The table lists the density of states near the Fermi level, mean nearest-neighbour distance and work function of 8 films that contain nickel, as calculated at the PBEsol level with the unnamed plane-wave code.

\begin{tabular}{lrrrrr}
\hline
crystal & crystal structure & film & DOS within 0.2 eV of the Fermi level (states/eV per atom) & mean nearest-neighbour distance (Å) & work function (eV) \\
\hline
Co3Ni5Pt2Si20(11-20) & – & 9 Å, Pt at the surface & 0.3 & 2.3089 & 4.93 \\
Ni3Pd5Ir2Ge10(100) & – & 9 Å, Ir at the surface & 0.5 & 2.4164 & 4.82 \\
Ni2Pd4Si3(010) & Amm2 & 21.2 Å & 0.3 & 2.3494 & 4.82 \\
NiPtGe2(010) & P2\_1/c & 8.9 Å & 0.4 & 2.3945 & 4.76 \\
NiSbS(001) & P2\_13 & 5.9 Å & 0.6 & 2.3174 & 4.61 \\
Ti2Ni2GeSn(110) & – & 8 Å, Sn at the surface & 0.7 & 2.4013 & 4.61 \\
TiNiGe2(100) & Pmn2\_1 & 3.9 Å & 0.6 & 2.4334 & 4.54 \\
Th5Ni4Pd6Si10(100) & – & 10 Å, Ni at the surface & 0.7 & 2.4753 & 3.97 \\
\hline
\end{tabular}

Crystals with a larger work function tend to have a lower density of states near the Fermi level. Ti2Ni2GeSn(110) goes against this: its work function is larger than that of TiNiGe2(100) (4.61 eV against 4.54 eV), yet its density of states near the Fermi level is higher (0.7 states/eV per atom against 0.6 states/eV per atom).